A table of films that contain lead and their ionisation energy and band gap

The table lists 8 films that contain lead. For each one it gives the ionisation energy and band gap. All values were calculated with PBEsol in CP2K. A separate method, r2SCAN, was used earlier to relax the crystal structures.

```json
[
  {"crystal": "Ba2SnPbO6(100)", "crystal structure": "I4/m", "film": "5.9 Å", "ionisation energy (eV)": 5.275, "band gap (eV)": 1.03},
  {"crystal": "SnPb2Se3(11-20)", "crystal structure": "P-3m1", "film": "8.6 Å", "ionisation energy (eV)": 4.451, "band gap (eV)": 0.77},
  {"crystal": "Pb6Te5Se(10-10)", "crystal structure": "P-3m1", "film": "7.8 Å", "ionisation energy (eV)": 4.726, "band gap (eV)": 0.58},
  {"crystal": "SnPbTeSe(11-20)", "crystal structure": "R3m", "film": "4.4 Å", "ionisation energy (eV)": 4.652, "band gap (eV)": 1.08},
  {"crystal": "TlPbI3(110)", "crystal structure": "Cmcm", "film": "8.7 Å", "ionisation energy (eV)": 5.951, "band gap (eV)": 2.42},
  {"crystal": "CdPb4Te5(110)", "crystal structure": "I4/m", "film": "21.2 Å", "ionisation energy (eV)": 4.530, "band gap (eV)": 0.45},
  {"crystal": "LiGaPb2O6(10-10)", "crystal structure": "P-31m", "film": "14.0 Å", "ionisation energy (eV)": 6.144, "band gap (eV)": 0.15},
  {"crystal": "Mg3SnPb2Se6(010)", "crystal structure": "C2/m", "film": "12.4 Å", "ionisation energy (eV)": 4.286, "band gap (eV)": 0.74}
]
```

Knowing the band gap of a crystal in this table tells you little about its ionisation energy. LiGaPb2O6(10-10) has the highest ionisation energy in the table, at 6.144 eV. Mg3SnPb2Se6(010) has the lowest, at 4.286 eV.